The table lists the volume per atom and density of 6 crystals of space group Pbca, which we calculate with r2SCAN+rVV10 in the unnamed code. The formula alone gives the mean atomic mass, so this column is not a calculated result.

| crystal | volume per atom (Å³) | density (g/cm³) | mean atomic mass (u) |
|---|---|---|---|
| AgF2 | 13.56 | 5.95 | 49 |
| NiSe2 | 17.01 | 7.05 | 72 |
| CuF2 | 10.61 | 5.30 | 34 |
| PdS2 | 19.05 | 4.96 | 57 |
| H4SeC7 | 11.26 | 2.05 | 14 |
| ZnSb | 24.04 | 6.46 | 94 |

- CuF2 gives the smallest volume per atom we find in this table, 10.61 Å³, while ZnSb gives the largest volume per atom, 24.04 Å³.
- As a tendency, the table pairs a higher mean atomic mass with a larger volume per atom.
- NiSe2 and PdS2 go against this tendency. The mean atomic mass of NiSe2 is higher (72 u against 57 u), yet its volume per atom is smaller (17.01 Å³ against 19.05 Å³).